All values in the table were calculated with r2SCAN using the unnamed plane-wave code. They cover the electron affinity, ionisation energy and minimum direct gap of 10 films with (11-20) faces. Geometries were taken from a prior relaxation with PBE.

| crystal | crystal structure | film | electron affinity (eV) | ionisation energy (eV) | minimum direct gap (eV) |
|---|---|---|---|---|---|
| KBrO3(11-20) | R3m | 9.1 Å | 2.06 | 6.81 | 4.763 |
| AlInO3(11-20) | R3m | 11.5 Å | 4.65 | 6.67 | 2.038 |
| Ga3InP4(11-20) | P3m1 | 4.0 Å | 3.75 | 5.96 | 2.294 |
| CdHgTeSe(11-20) | P3m1 | 6.8 Å | 4.01 | 5.67 | 1.662 |
| Ga5AsP4(11-20) | R3m | 5.9 Å | 4.87 | 5.56 | 0.864 |
| CdPbSeS(11-20) | R3m | 8.5 Å | 3.47 | 5.50 | 2.195 |
| LiGaTe2(11-20) | R3m | 11.0 Å | 4.48 | 5.46 | 0.980 |
| In2SbP(11-20) | P3m1 | 13.3 Å | 4.14 | 4.88 | 0.735 |
| ScInN2(11-20) | R-3m | 6.5 Å | 4.17 | 4.42 | 0.273 |
| LaAgO2(11-20) | P6_3/mmc | 9.6 Å | 1.53 | 4.22 | 2.698 |

Ga5AsP4(11-20) marks the upper end of the electron affinity range with 4.87 eV, and LaAgO2(11-20) the lower end with 1.53 eV. Across the table, the minimum direct gap largely falls as the electron affinity rises. The trend does not hold for AlInO3(11-20) compared with In2SbP(11-20). With an electron affinity of 4.65 eV against 4.14 eV, AlInO3(11-20) still has the larger minimum direct gap, 2.038 eV against 0.735 eV. Splitting the table into the 3 crystals that contain oxygen and the rest gives mean electron affinities of 2.75 eV and 4.13 eV.